Results for crystals of space group P3: density and band gap

The following table holds the density and band gap of 13 crystals of space group P3. Each value was obtained from an r2SCAN calculation in VASP 6.6.1.

```
crystal         density (g/cm³)  band gap (eV)
Ta3Nb3C2N                  11.5          0.000
Ta3Mo3C2N                  12.3          0.000
Ta2MoN3                    12.3          0.000
GaIn4BN6                    6.7          0.611
Al5GaAsPN4                  3.7          1.106
ZnSiCl6                     2.9          2.211
Sc3Al3Ga2B4N12              4.0          2.189
ZrSi3O8                     2.3          5.680
V2WN3                       9.3          0.000
Ta3Nb2VN6                  10.8          0.000
Ba2SrSi6N2O12               4.0          5.320
Si2Sb3AsO14                 4.2          2.558
Ta2NbN3                    12.0          0.000
```

For the 5 crystals that contain tantalum, the mean density is 11.8 g/cm³. It is 4.6 g/cm³ for all other crystals. The band gap mostly falls as the density rises. The tendency does not hold for Si2Sb3AsO14 and Al5GaAsPN4. Although the density is higher for Si2Sb3AsO14, at 4.2 g/cm³ compared with 3.7 g/cm³, its band gap of 2.558 eV is larger than the 1.106 eV of Al5GaAsPN4.